Calculations with r2SCAN+rVV10, carried out in VASP, gave the effective electron mass, volume per atom and minimum direct gap of 19 crystals that contain indium shown in the table. Unlike the other columns, the mean atomic mass was derived from the chemical formula rather than from the calculations.

```
crystal,electron mass (mₑ),volume per atom (Å³),minimum direct gap (eV),mean atomic mass (u)
InGeTe3 (P-31m),0.38,32.0,0.96,114.0
LiInTe2 (P3m1),0.36,29.5,1.24,94.2
AlIn2SbAs2 (Imm2),0.05,28.4,0.43,88.0
InCl (I4/mmm),0.48,32.8,1.88,75.1
LiInSe2 (Pna2_1),0.25,26.0,2.16,69.9
Ga2In2AsP3 (Pm),0.09,23.4,0.67,67.1
GaIn2N3 (Cmcm),0.08,13.5,0.51,56.9
YGaInN3 (Imm2),0.13,12.3,1.19,52.6
Y3Sc2In3N8 (Cm),0.41,13.1,1.62,50.8
YScInN3 (Imm2),0.42,12.9,1.97,48.5
ScInN2 (P4/mmm),0.14,12.0,1.36,46.9
ScAlIn2N4 (Cm),0.21,13.8,1.81,44.7
Sc2InN3 (I4/mmm),0.33,11.8,0.94,41.1
LiInO2 (R-3m),0.35,10.8,3.17,38.4
InBN2 (C2/m),0.25,10.9,0.44,38.4
InBN2 (P-62m),0.28,12.2,1.52,38.4
ScAlInN3 (P3m1),0.57,10.7,2.67,38.1
Sc3Al2InN6 (C2),0.49,10.6,2.16,32.3
InB2N3 (Fmm2),0.42,10.8,3.50,29.7
```

The effective electron mass was largest for ScAlInN3 (0.57 mₑ) and smallest for AlIn2SbAs2 (0.05 mₑ). The minimum direct gap tended to be larger where the effective electron mass was larger, with some exceptions. An exception was InGeTe3, whose effective electron mass of 0.38 mₑ exceeded the 0.21 mₑ of ScAlIn2N4, while its minimum direct gap of 0.96 eV was smaller than the 1.81 eV of ScAlIn2N4. A mean effective electron mass of 0.10 mₑ was found for the 3 crystals that contain gallium, against 0.34 mₑ for the others.